Calculated surface energy and mean nearest-neighbour distance for films with (001) faces that contain palladium

For 15 films with (001) faces that contain palladium I calculated the surface energy and mean nearest-neighbour distance with EAM, using LAMMPS, and collected the results below.

```
crystal,crystal structure,film,surface energy (J/m²),mean nearest-neighbour distance (Å)
Fe2CoPd(001),Cmcm,8.1 Å,1.65,2.466
FeCo2Pd2(001),C2/m,10.4 Å,1.92,2.511
Ni3Pd2(001),C2/m,10.9 Å,1.76,2.515
Ni2Pd(001),C2/c,6.3 Å,1.56,2.538
NiPd(001),C2/m,13.0 Å,1.81,2.557
NiPd3(001),C2/c,6.6 Å,1.52,2.627
Pd3Pt2(001),Immm,13.9 Å,1.76,2.694
Pd2Pt3(001),C2/m,13.1 Å,2.03,2.714
Pd(001),fcc,13.8 Å,1.36,2.716
Au4Pd(001),C2/m,6.0 Å,1.15,2.727
AuPd2(001),Cmcm,7.9 Å,1.41,2.731
Pd2Pt(001),I4/mmm,5.9 Å,1.39,2.733
Ag2Pd(001),Immm,4.3 Å,1.16,2.762
AuPd(001),P2/m,18.4 Å,1.18,2.777
Au2Pd(001),I4/mmm,18.1 Å,1.11,2.794
```

Crystals with a larger mean nearest-neighbour distance mostly have a lower surface energy, though not in every case. Compare Pd2Pt3(001) and Fe2CoPd(001): Pd2Pt3(001) has a mean nearest-neighbour distance of 2.714 Å and Fe2CoPd(001) one of 2.466 Å, so Pd2Pt3(001) has the larger mean nearest-neighbour distance. Its surface energy is higher, though: 2.03 J/m² for Pd2Pt3(001), 1.65 J/m² for Fe2CoPd(001).